# Elastic constant C44, lattice parameter a and elastic constant C12 of crystals of space group F-43m

Each row gives elastic constant C44, lattice parameter a and elastic constant C12 for one of 10 crystals of space group F-43m. The values come from AM05 calculations in SIESTA 5.4.2.

```
crystal	C44 (GPa)	a (Å)	C12 (GPa)
SiCO4	85.0	6.8867	147.3
SiGeO4	57.5	7.7463	109.8
TiSiO4	34.0	7.9213	103.5
CsLiCrO4	14.8	8.1313	33.5
CsLiMoO4	17.1	8.4349	34.0
CsLiWO4	18.3	8.4445	35.9
RbIO4	4.1	8.4677	8.0
LiAl5S8	57.0	10.0287	62.4
ReTeS	49.0	10.0674	50.4
Al5AuS8	49.2	10.1173	76.9
```

The elastic constant C44 and the elastic constant C12 tend to increase together in this table. The tendency does not hold for LiAl5S8 and TiSiO4. Here LiAl5S8 has the higher elastic constant C44, 57.0 GPa against 34.0 GPa, but a lower elastic constant C12, 62.4 GPa against 103.5 GPa. SiCO4 has the highest elastic constant C12 in the table, at 147.3 GPa. RbIO4 has the lowest, at 8.0 GPa. Down the group, with only one element changed, the elastic constant C12 rises steadily: CsLiCrO4 33.5 GPa, CsLiMoO4 34.0 GPa, CsLiWO4 35.9 GPa. The mean elastic constant C12 is 120.2 GPa for crystals that contain silicon, of which there are 3. For the rest it is 43.0 GPa.